For 19 crystals that contain oxygen, the maximum atomic spin moments were calculated with HSE06 using the unnamed plane-wave code, and the results are collected in the table below. Each crystal structure was first relaxed with PBEsol, and the calculations were then performed on the relaxed structures. No calculation was needed for the mean atomic mass, which is obtained from the formula.

| crystal | structure | max. spin moment of an atom (μB) | mean atomic mass (u) |
|---|---|---|---|
| Li2MnO2 | Immm | 2.59 | 20.16 |
| Na2LiNi3O6 | P-1 | 0.88 | 27.08 |
| VO2 | P4_2/mnm | 0.83 | 27.65 |
| TiVFeO5 | Amm2 | 3.73 | 29.33 |
| TiVO3 | R3c | 1.38 | 29.36 |
| TiMnFeO5 | Amm2 | 3.91 | 29.83 |
| Cr2O3 | R-3c | 2.37 | 30.40 |
| VCoAsO6 | Cc | 2.56 | 31.20 |
| Na6VWO8 | P2 | 0.74 | 31.29 |
| LaAl2FeO6 | I-42m | 4.02 | 34.47 |
| Mg2CdFeO4 | P4/mmm | 3.44 | 35.11 |
| TiNi4SnO8 | F-43m | 1.69 | 37.81 |
| CaRuO3 | I4/mcm | 1.09 | 37.83 |
| ZnFeO2 | P4/mmm | 3.56 | 38.31 |
| LaFe3O6 | P3m1 | 4.08 | 40.24 |
| VInO3 | Pnma | 1.53 | 42.75 |
| EuGaO3 | C2/m | 5.90 | 53.94 |
| Hf2TiTaO8 | Pmm2 | 0.67 | 59.48 |
| VPb2BiO6 | P4/mmm | 0.77 | 77.03 |

Of the crystals in the table, EuGaO3 has the largest maximum atomic spin moment (5.90 μB) and Hf2TiTaO8 the smallest maximum atomic spin moment (0.67 μB). Knowing the mean atomic mass of a crystal in this table tells us little about its maximum atomic spin moment.

Compare TiVO3 and TiMnFeO5. Their mean atomic masses are close, 29.36 u and 29.83 u, yet their maximum atomic spin moments are not: 1.38 μB for TiVO3 against 3.91 μB for TiMnFeO5. Of the crystals in the table, 6 contain iron. Their mean maximum atomic spin moment is 3.79 μB, whereas that of the rest is 1.77 μB.